### Computed elastic constant C13 and elastic constant C44 for crystals that contain phosphorus

For 18 crystals that contain phosphorus, the table gives the elastic constant C13 and elastic constant C44. The calculations used PBEsol as implemented in VASP 6.6.1.

<table>
<tr><th>crystal</th><th>structure</th><th>C13 (GPa)</th><th>C44 (GPa)</th></tr>
<tr><td>Al3GaInP5</td><td>R3m</td><td>44.00</td><td>38</td></tr>
<tr><td>Al6AsP5</td><td>P3m1</td><td>45.22</td><td>39</td></tr>
<tr><td>Al7Sb2As2P3</td><td>R3m</td><td>37.71</td><td>32</td></tr>
<tr><td>Al4PN3</td><td>P3m1</td><td>97.95</td><td>63</td></tr>
<tr><td>InB4Sb4P</td><td>I-4</td><td>57.67</td><td>81</td></tr>
<tr><td>BaPb2P2</td><td>P-3m1</td><td>21.62</td><td>24</td></tr>
<tr><td>CaAlPO</td><td>P6_3mc</td><td>49.61</td><td>47</td></tr>
<tr><td>HgP2</td><td>P4_32_12</td><td>50.26</td><td>36</td></tr>
<tr><td>Al2AsP</td><td>R3m</td><td>42.18</td><td>37</td></tr>
<tr><td>In6SbAs3P2</td><td>P3m1</td><td>31.12</td><td>21</td></tr>
<tr><td>Y4P2Se3</td><td>P-6m2</td><td>24.68</td><td>10</td></tr>
<tr><td>CaRh2P2</td><td>I4/mmm</td><td>108.25</td><td>80</td></tr>
<tr><td>In4As3P</td><td>R3m</td><td>33.28</td><td>24</td></tr>
<tr><td>Ga2InAsP2</td><td>I-4m2</td><td>53.90</td><td>54</td></tr>
<tr><td>CaCd2P2</td><td>P-3m1</td><td>34.41</td><td>34</td></tr>
<tr><td>GaInSbP</td><td>R3m</td><td>29.98</td><td>27</td></tr>
<tr><td>Al3CuP2S2</td><td>P-4m2</td><td>70.27</td><td>50</td></tr>
<tr><td>Al3As2P</td><td>I-4m2</td><td>58.21</td><td>54</td></tr>
</table>

InB4Sb4P has the highest elastic constant C44, at 81 GPa, and Y4P2Se3 the lowest, at 10 GPa. The elastic constant C44 and the elastic constant C13 tend to rise together. Al3GaInP5 and HgP2 go against this tendency. The elastic constant C44 of Al3GaInP5 is higher (38 GPa against 36 GPa), yet its elastic constant C13 is lower (44.00 GPa against 50.26 GPa). InB4Sb4P and Al4PN3 likewise depart from the trend. Of the two, InB4Sb4P has the higher elastic constant C44 (81 GPa and 63 GPa). The elastic constant C13 of InB4Sb4P (57.67 GPa) is nonetheless lower than that of Al4PN3 (97.95 GPa). Although InB4Sb4P and CaRh2P2 have similar elastic constants C44, 81 GPa and 80 GPa, their elastic constants C13 of 57.67 GPa and 108.25 GPa are clearly different.